Calculated density and volume per atom of crystals of space group Pm-3m

Here we have 9 crystals of space group Pm-3m. For each one the table gives the density and volume per atom. These are calculated values, from PET-OMAD-S runs in UPET.

```
crystal  density (g/cm³)  volume per atom (Å³)
K4I3F              2.962                 38.98
Sr3SbN             4.901                 27.01
Sc3PbB             5.910                 19.83
BaCd3O4            7.403                 15.10
Zn3SbN             7.352                 14.99
BaCd3F8            5.974                 14.51
YRh3C              9.735                 13.98
Ti3AlN             4.495                 13.64
Na3LiF4            2.708                 11.64
```

In this table, knowing the density of a crystal tells you little about its volume per atom. The two are not clearly linked. A crystal's density is its mean atomic mass divided by its volume per atom. In u and Å³, the conversion factor to g/cm³ is 1.6605.